# Calculated minimum optical phonon frequency, Poisson's ratio, elastic constant C12 and formation energy for crystals of space group P31m

For each of 11 crystals of space group P31m, the following table gives the minimum optical phonon frequency, Poisson's ratio, elastic constant C12 and formation energy as calculated with PET-OMat-S in UPET.

| crystal | min. optical phonon at Γ (cm⁻¹) | Poisson's ratio | C12 (GPa) | formation energy (eV/atom) |
|---|---|---|---|---|
| AlGa2In3Sb6 | 33.13 | 0.273 | 29 | -0.11 |
| AlGa2In3As6 | 46.62 | 0.259 | 36 | -0.28 |
| Zn3Cd3TeSe3S2 | 41.86 | 0.324 | 38 | -0.62 |
| Zn6Te3SeS2 | 45.45 | 0.309 | 40 | -0.57 |
| AlGa2In3P6 | 64.18 | 0.263 | 46 | -0.33 |
| Al3GaB2P6 | 110.79 | 0.235 | 54 | -0.35 |
| Ga6AsN5 | 112.82 | 0.242 | 86 | -0.34 |
| Y3AlIn2N6 | 110.65 | 0.331 | 92 | -0.96 |
| Si5SnC6 | 189.48 | 0.175 | 99 | -0.06 |
| ScAl2Ga3N6 | 167.62 | 0.269 | 121 | -1.01 |
| Al5GaN6 | 202.80 | 0.234 | 122 | -1.31 |

Moving to entries with a higher minimum optical phonon frequency, one usually finds that the elastic constant C12 is higher as well. This does not hold for AlGa2In3As6 compared with Zn3Cd3TeSe3S2. With a higher minimum optical phonon frequency, 46.62 cm⁻¹ versus 41.86 cm⁻¹, AlGa2In3As6 nonetheless has a lower elastic constant C12, 36 GPa versus 38 GPa.